# Crystals that contain palladium: Young's modulus and mean nearest-neighbour distance

This log entry collects the Young's modulus and mean nearest-neighbour distance of 9 crystals that contain palladium, calculated at the EAM level in LAMMPS 22 Jul 2025. For reference, the mean atomic mass is read off the formula rather than calculated.

\begin{tabular}{lrrrr}
\hline
crystal & structure & Young's modulus (GPa) & mean nearest-neighbour distance (Å) & mean atomic mass (u) \\
\hline
Co6CuPd & Pmm2 & 151.2 & 2.50 & 65.4 \\
Co2Ni2Pd & R-3m & 170.2 & 2.51 & 68.3 \\
Fe2Co2Pd3 & I4mm & 149.1 & 2.55 & 78.4 \\
FeCoPd2 & I-4m2 & 146.8 & 2.65 & 81.9 \\
Ag3Pd & P-6m2 & 95.1 & 2.83 & 107.5 \\
Co3Pd3PtW & P-4m2 & 134.1 & 2.67 & 109.4 \\
Co2NiPdPt2 & C2/m & 171.2 & 2.60 & 112.2 \\
CoCuAu2Pd2 & Pm & 120.5 & 2.66 & 121.5 \\
Ni3Pd2Pt3 & P4mm & 165.5 & 2.61 & 121.8 \\
\hline
\end{tabular}

As a rule, though with exceptions, the mean nearest-neighbour distance is smaller in crystals whose Young's modulus is higher. An exception is Co2NiPdPt2 against Co6CuPd. Its Young's modulus is higher (171.2 GPa against 151.2 GPa), yet its mean nearest-neighbour distance is larger (2.60 Å against 2.50 Å). Those that contain nickel, 3 in number, average a Young's modulus of 169.0 GPa. For the other crystals the mean is 132.8 GPa.